Calculated values (PBE+D4, CP2K 2026.2) of the density and mean nearest-neighbour distance are tabulated for 10 crystals that contain indium. The column of mean atomic mass was obtained from the formula alone.

\begin{tabular}{lrrrr}
\hline
crystal & structure & density (g/cm³) & mean nearest-neighbour distance (Å) & mean atomic mass (u) \\
\hline
AlGa2InAs4 & R3m & 5.0 & 2.480 & 73 \\
GaInAs2 & P3m1 & 5.4 & 2.517 & 84 \\
Ga2In2TeSe3 & P3m1 & 5.4 & 2.608 & 92 \\
InSe & R3m & 5.5 & 2.667 & 97 \\
GaIn6Sb2As5 & R3m & 5.5 & 2.644 & 98 \\
Ga2In4Sb3As3 & Amm2 & 6.7 & 2.763 & 99 \\
In2SbAs & R3m & 5.5 & 2.704 & 107 \\
GaInSb2 & P3m1 & 5.5 & 2.718 & 107 \\
InBiTeO & P4/nmm & 8.1 & 2.767 & 117 \\
InSb & zinc blende & 5.6 & 2.841 & 118 \\
\hline
\end{tabular}

As a rule, the density rises with the mean nearest-neighbour distance in this table. InSb and Ga2In4Sb3As3 run against this. InSb has the larger mean nearest-neighbour distance (2.841 Å against 2.763 Å), but its density, 5.6 g/cm³, is lower than the 6.7 g/cm³ of Ga2In4Sb3As3. Ga2In4Sb3As3 and InBiTeO have nearly the same mean nearest-neighbour distance (2.763 Å and 2.767 Å) but clearly different densities (6.7 g/cm³ and 8.1 g/cm³). The density ranges from 5.0 g/cm³ for AlGa2InAs4 to 8.1 g/cm³ for InBiTeO.